# Results: Young's modulus, volume per atom and transverse speed of sound of elemental crystals

Listed below are 10 elemental crystals and their Young's modulus, volume per atom and transverse speed of sound, each computed in SIESTA 5.4.2 with LDA.

| crystal | Young's modulus (GPa) | volume per atom (Å³) | transverse speed of sound (km/s) |
|---|---|---|---|
| Sn (I4/mmm) | 36.66 | 26.21 | 1.3 |
| Si (Pm-3m) | 75.33 | 15.71 | 3.0 |
| Si (P6_3/mmc) | 149.49 | 19.96 | 5.1 |
| Mg (R-3m) | 57.79 | 21.56 | 3.5 |
| Si (Cmcm) | 116.73 | 21.45 | 4.6 |
| Mg (fcc) | 48.25 | 21.65 | 3.1 |
| Nb (Fd-3m) | 134.05 | 17.97 | 2.4 |
| Re (fcc) | 530.19 | 14.38 | 3.1 |
| Mg (hcp) | 58.71 | 21.56 | 3.5 |
| Rh (fcc) | 465.34 | 13.28 | 3.8 |

The smallest volume per atom was calculated for Rh, 13.28 Å³, whereas Sn reaches the largest volume per atom in the set, 26.21 Å³. In general, the Young's modulus is lower where the volume per atom is larger. A counterexample is Si (P6_3/mmc), whose volume per atom (19.96 Å³) is larger than that of Si (Pm-3m) (15.71 Å³) but whose Young's modulus (149.49 GPa) is higher than the value for Si (Pm-3m) (75.33 GPa).